Crystals that contain bismuth: mean nearest-neighbour distance, formation energy and density

The mean nearest-neighbour distance, formation energy and density below are computed values. We got them with r2SCAN in GPAW, for 8 crystals that contain bismuth. One column doesn't come from the calculations: the mean atomic mass. You get that from the formula.

| crystal | mean nearest-neighbour distance (Å) | formation energy (eV/atom) | density (g/cm³) | mean atomic mass (u) |
|---|---|---|---|---|
| Li12Bi3Sb (Pm-3m) | 2.88 | -0.65 | 4.6 | 52.00 |
| NaLi2Bi (Heusler) | 3.02 | -0.60 | 4.8 | 61.46 |
| InCu6Bi (Pmm2) | 2.59 | 0.09 | 9.8 | 88.13 |
| Ga2BiAs (P-4m2) | 2.56 | -0.18 | 6.5 | 105.84 |
| Ge2BiSb3Te8 (Pm) | 2.87 | 0.03 | 6.6 | 124.31 |
| AgBiTe2 (R-3m) | 3.06 | -0.18 | 8.0 | 143.01 |
| Bi2SbTe3 (P-3m1) | 3.19 | -0.02 | 7.9 | 153.75 |
| InTl2Bi3 (P4/mmm) | 3.32 | 0.07 | 10.2 | 191.75 |

Put the formation energy next to the density. Mostly, when one goes up, so does the other. Here's an exception. The formation energy of Ge2BiSb3Te8, 0.03 eV/atom, is higher than the -0.18 eV/atom of AgBiTe2. Even so, the density of Ge2BiSb3Te8 is lower: 6.6 g/cm³, where AgBiTe2 has 8.0 g/cm³.